Below are 9 iodine-doped crystals that contain sulfur with their substitution energy and change in volume per atom. All values are calculated, with LDA in CP2K 2026.2.

\begin{tabular}{lrrrr}
\hline
crystal & crystal structure & defect & substitution energy (eV) & change in volume (\%) \\
\hline
ZnCdSeS & R3m & I-doped, cell of 28 atoms & 1.1 & 3.879 \\
Ti2Se3S & P3m1 & I-doped, cell of 24 atoms & 0.0 & 3.789 \\
TiMoS4 & P-6m2 & I-doped, cell of 24 atoms & 1.2 & 2.815 \\
CdHgSeS & P3m1 & I-doped, cell of 36 atoms & 0.1 & 2.220 \\
MoSeS & Pm & I-doped, cell of 24 atoms & 1.3 & 2.008 \\
Sn3Se4S2 & P-3m1 & I-doped, cell of 36 atoms & -0.4 & 1.955 \\
Cd3TeS2 & Cmc2\_1 & I-doped, cell of 36 atoms & 0.3 & 1.464 \\
Al8Se7S & Pm & I-doped, cell of 32 atoms & 1.1 & 1.271 \\
TeS3 & Im-3m & I-doped, cell of 32 atoms & 0.2 & 0.847 \\
\hline
\end{tabular}

The substitution energy ranges from -0.4 eV for I-doped Sn3Se4S2 to 1.3 eV for I-doped MoSeS. I see no clear relation between the change in volume per atom and the substitution energy in this table.

I consider only neutral defects, with energies given for atoms exchanged with the pure elements.